I calculated the Fermi velocity and density of states near the Fermi level of 17 crystals that contain nickel with SCAN. The program used was VASP. The results are collected in the table. The atomic positions and cells were relaxed with PBE beforehand. The mean atomic mass depends only on the chemical formula. It is therefore not a calculated property.

```
crystal	structure	mean Fermi velocity (×10⁵ m/s)	mean atomic mass (u)	DOS within 0.2 eV of the Fermi level (states/eV per atom)
NbNi3	Cu3Au type	1.6	67	1.4
NiPtRu2	P3m1	3.4	114	1.2
CoNi2Pd	I4/mmm	2.9	71	1.2
Mn2CoNi	Pmm2	2.1	57	1.1
MnNi2Pd	I4/mmm	2.7	70	0.9
FeNi3	P-6m2	3.9	58	0.8
TaAl2Ni	I-4m2	3.4	73	0.8
Co2NiPt	P4/mmm	3.7	93	0.7
NiRhBiAs	P3m1	5.3	111	0.6
FeNi3	Cu3Au type	3.9	58	0.6
NiPdSi	half-Heusler	7.1	64	0.6
NiCu2Pt	P3m1	5.0	95	0.5
Ni2CuSn	Heusler	6.3	75	0.5
LiNiO2	R-3m	1.9	24	0.5
Al3Ni	I4/mmm	7.0	35	0.5
ZnCoNiSn	P4mm	5.2	75	0.5
InNi2Sn	Heusler	8.2	88	0.3
```

Crystals with a higher Fermi velocity tend to have a lower density of states near the Fermi level. This is a general trend and not a strict rule. Comparing FeNi3 (P-6m2) and LiNiO2 shows an exception. The Fermi velocity is higher for FeNi3 (P-6m2) (3.9 ×10⁵ m/s) than for LiNiO2 (1.9 ×10⁵ m/s). The density of states near the Fermi level, however, is higher for FeNi3 (P-6m2) (0.8 states/eV per atom) than for LiNiO2 (0.5 states/eV per atom).

Likewise, NiPdSi and NiCu2Pt go against the tendency. The Fermi velocity is higher for NiPdSi (7.1 ×10⁵ m/s) than for NiCu2Pt (5.0 ×10⁵ m/s). The density of states near the Fermi level of NiPdSi (0.6 states/eV per atom) is nevertheless higher than that of NiCu2Pt (0.5 states/eV per atom). The table spans values of the Fermi velocity from 1.6 ×10⁵ m/s to 8.2 ×10⁵ m/s. The top value is found for InNi2Sn. The bottom value is found for NbNi3. The mean Fermi velocity differs between two groups. It is 6.6 ×10⁵ m/s for the 3 crystals that contain tin. It is 3.9 ×10⁵ m/s for the others.